**Crystals that contain phosphorus: density, volume per atom and formation energy**

Below are the density, volume per atom and formation energy of 18 crystals that contain phosphorus. They were calculated with VASP 6.6.1, using PBEsol.

```
crystal     structure  density (g/cm³)  volume per atom (Å³)  formation energy (eV/atom)
In4Sb2PN          R3m             5.76                  26.9                        0.14
Mg3SbAsP4       P-43m             3.05                  23.8                       −0.12
Al2SbP           P3m1             3.49                  24.6                       −0.25
La4PS3          Pm-3m             5.67                  25.0                       −2.11
LiAlPCl        P6_3mc             1.85                  22.5                       −0.23
AlGaB2P4         P3m1             3.21                  15.7                       −0.17
Nb6WP5C2         P3m1             7.75                  14.1                       −0.73
TiP2S6           Fdd2             2.17                  25.7                       −0.61
Ge4P7N             R3             4.42                  16.3                        0.09
B12AsP            R3m             3.13                   8.9                       −0.22
CdP2           Pna2_1             4.22                  22.9                       −0.11
In2PN              Cm             5.71                  20.0                        0.03
AlIn3As2P2       Fmm2             4.78                  25.3                       −0.27
Al2Ga2InP5         Pm             3.62                  21.2                       −0.41
GaIn3AsP3        Amm2             4.89                  24.7                       −0.23
In2PN             R3m             5.66                  20.2                        0.06
EuScMn4P4        P2/m             5.83                  15.4                       −0.83
Nb2AsP3            Cm             6.05                  16.2                       −0.73
```

Comparing formation energy with density for these crystals gave no clear tendency in either direction. At 0.14 eV/atom, In4Sb2PN showed the highest formation energy of the table. La4PS3 showed the lowest formation energy, at −2.11 eV/atom.